**Films with (11-20) faces that contain oxygen: surface energy and mean nearest-neighbour distance**

This covers 13 films with (11-20) faces that contain oxygen. For each one the table gives surface energy and mean nearest-neighbour distance, calculated with SevenNet-0 in SevenNet.

| crystal | crystal structure | film | surface energy (J/m²) | mean nearest-neighbour distance (Å) |
|---|---|---|---|---|
| CdO(11-20) | wurtzite | 3.6 Å | 0.5 | 2.2359 |
| TiO2(11-20) | P6_222 | 6.7 Å | 0.5 | 1.8242 |
| LaAuO2(11-20) | R-3m | 7.8 Å | 0.6 | 2.0893 |
| RbLaO2(11-20) | R-3m | 7.5 Å | 0.6 | 2.4063 |
| NaNbO3(11-20) | R3c | 11.0 Å | 0.8 | 1.9932 |
| Li2TaNbO6(11-20) | R-3 | 10.4 Å | 0.8 | 1.9158 |
| LaY3O6(11-20) | P3m1 | 3.7 Å | 1.0 | 2.1578 |
| AlInO3(11-20) | R3c | 10.3 Å | 1.1 | 1.9205 |
| TiAlO3(11-20) | R-3 | 7.4 Å | 1.2 | 1.8621 |
| ScGaO3(11-20) | R3c | 7.8 Å | 1.2 | 1.9311 |
| MgScGaO4(11-20) | R3m | 5.0 Å | 1.3 | 1.9470 |
| Nb2CO(11-20) | P-6m2 | 6.0 Å | 1.7 | 2.1284 |
| Mg3ZnO4(11-20) | R-3m | 4.5 Å | 2.1 | 2.0432 |

I see no clear link between surface energy and mean nearest-neighbour distance in this table.